**Density and volume per atom for a set of crystals of space group I-42m**

Calculated with BEEF-vdW in VASP, the density and volume per atom of 15 crystals of space group I-42m are collected in the table below. No calculation is behind the mean atomic mass. It is fixed by the formula.

```
crystal     density (g/cm³)  mean atomic mass (u)  volume per atom (Å³)
Al4CN2O                 3.1                  20.5                11.062
Ga4CN2O                 5.6                  41.9                12.313
Cu2ZnSnS4               4.4                  54.9                20.870
HfSn3O8                 7.7                  55.2                11.895
AlGaIn2S4               3.8                  56.8                24.645
MgCu2SiSe4              4.5                  61.9                23.052
Mg2AlAgSe4              3.9                  62.4                26.502
In4CN2O                 6.4                  64.4                16.779
Hf3SnO8                 9.4                  65.2                11.538
MgAg2SiSe4              4.6                  73.0                26.458
AlGaIn2Se4              4.8                  80.3                27.615
CdCu2SnSe4              5.4                  84.3                26.130
AlGaIn2Te4              5.3                 104.6                32.819
CdCu2SnTe4              5.6                 108.6                32.069
TiCu2HgTe4              6.0                 110.7                30.593
```

Volume per atom ranges from 11.062 Å³ for Al4CN2O up to 32.819 Å³ for AlGaIn2Te4. Where volume per atom is larger, mean atomic mass is usually higher too. Compare Cu2ZnSnS4 with Hf3SnO8. The volume per atom of Cu2ZnSnS4 is larger (20.870 Å³ against 11.538 Å³), yet its mean atomic mass (54.9 u) is lower than that of Hf3SnO8 (65.2 u). The 5 crystals that contain oxygen have a mean volume per atom of 12.717 Å³. The others average 27.075 Å³. Along the series Al4CN2O 11.062 Å³, Ga4CN2O 12.313 Å³, In4CN2O 16.779 Å³, one element moves down its group and the volume per atom rises at each step.